**Electronic permittivity and band gap for a set of crystals of three elements**

The electronic permittivity and band gap in the following table are calculated values. They were obtained with r2SCAN in the unnamed plane-wave code for 13 crystals of three elements. The crystal structures were relaxed beforehand with PBEsol, a different method from the one used for these calculations.

| crystal | structure | electronic relative permittivity | band gap (eV) |
|---|---|---|---|
| Bi4SeS5 | P2_1/m | 13.47 | 1.35 |
| PbTiO3 | I4/mcm | 7.59 | 1.83 |
| MgZnTe2 | P-4m2 | 6.26 | 2.16 |
| SrTiO3 | I4/mcm | 5.64 | 2.37 |
| Zr3Si3N8 | P-6 | 5.51 | 2.52 |
| Zr3TiO8 | I-42m | 5.28 | 3.85 |
| MgZnSe2 | P-4m2 | 5.22 | 2.46 |
| GaAlN2 | R3m | 4.81 | 3.20 |
| CsGeCl3 | R3m | 4.39 | 1.64 |
| MgZnO2 | R-3m | 3.72 | 3.36 |
| CsPbCl3 | R3m | 3.64 | 2.33 |
| Mg3ZnO4 | Cmmm | 3.35 | 4.20 |
| Ca2BrF3 | R3m | 2.56 | 5.28 |

Of all crystals in the table, Bi4SeS5 has the highest electronic permittivity (13.47), and Ca2BrF3 has the lowest electronic permittivity (2.56). If you compare the band gap and the electronic permittivity column, you will see that a larger band gap mostly goes with a lower electronic permittivity. One exception is Zr3TiO8, whose band gap of 3.85 eV is larger than the 2.33 eV of CsPbCl3, whilst its electronic permittivity, 5.28, is higher than 3.64.